**Crystals with the cubic perovskite structure: lattice parameter a and elastic constant C12**

Calculations with SevenNet-l3i5 in SevenNet provide the lattice parameter a and elastic constant C12 of the 12 crystals with the cubic perovskite structure shown in the table below.

```
crystal   a (Å)  C12 (GPa)
ScAlO3   3.6477      151.3
LaAlO3   3.8108      141.5
AlInO3   3.7165      140.9
YAlO3    3.7190      130.9
BaRuO3   4.0639      124.3
TiGeO3   3.8806      123.0
MgTiO3   3.8418      106.2
SrRuS3   4.7687       96.9
SrNbO3   4.0907       87.5
LaFeS3   4.5266       74.5
SrZrO3   4.1973       72.8
RbSnF3   4.7395       22.6
```

- In general, the lattice parameter a decreases as the elastic constant C12 increases, although the correspondence is not strict.
- SrRuS3 departs from this trend. Its elastic constant C12 is higher than that of SrZrO3 (96.9 GPa against 72.8 GPa), yet its lattice parameter a is larger (4.7687 Å against 4.1973 Å).
- The series ScAlO3 3.6477 Å, YAlO3 3.7190 Å, LaAlO3 3.8108 Å, in which one element descends its group, shows a lattice parameter a that increases throughout.
- The lattice parameter a ranges from 3.6477 Å for ScAlO3 to 4.7687 Å for SrRuS3.
- A mean lattice parameter a of 3.8854 Å is found for the 9 crystals that contain oxygen, as against 4.6783 Å for the rest of the table.